Here you will find 6 crystals that contain antimony, each with its band gap, volume per atom, Drude plasma energy and product of resistivity and mean free path as calculated in the unnamed code at the r2SCAN level.

```
crystal          band gap (eV)  volume per atom (Å³)  Drude plasma energy (eV)  resistivity × mean free path (×10⁻¹⁶ Ω m²)
TaSiSb (P4/nmm)            0.0                 18.19                      2.47                                      41.651
AlInSbN (R3m)              0.0                 21.59                      2.85                                      39.658
In2SbN (R3m)               0.0                 24.09                      3.46                                      26.952
TiGeSb (P4/nmm)            0.0                 18.81                      4.04                                      17.003
In2SbP (R-3m)              0.0                 24.37                      6.22                                      12.313
GaInSb2 (C222)             0.0                 25.56                      7.58                                      11.157
```

Looking at the volume per atom, TaSiSb is at the low end of the table with 18.19 Å³ and GaInSb2 at the high end with 25.56 Å³. A larger volume per atom tends to come with a smaller product of resistivity and mean free path in this table.

AlInSbN and TiGeSb go against this: AlInSbN has a volume per atom of 21.59 Å³ and TiGeSb one of 18.81 Å³, but the product of resistivity and mean free path is 39.658 ×10⁻¹⁶ Ω m² for AlInSbN and 17.003 ×10⁻¹⁶ Ω m² for TiGeSb, so that of AlInSbN is larger. In2SbN and In2SbP have nearly the same volume per atom (24.09 Å³ and 24.37 Å³) but clearly different products of resistivity and mean free path (26.952 ×10⁻¹⁶ Ω m² and 12.313 ×10⁻¹⁶ Ω m²).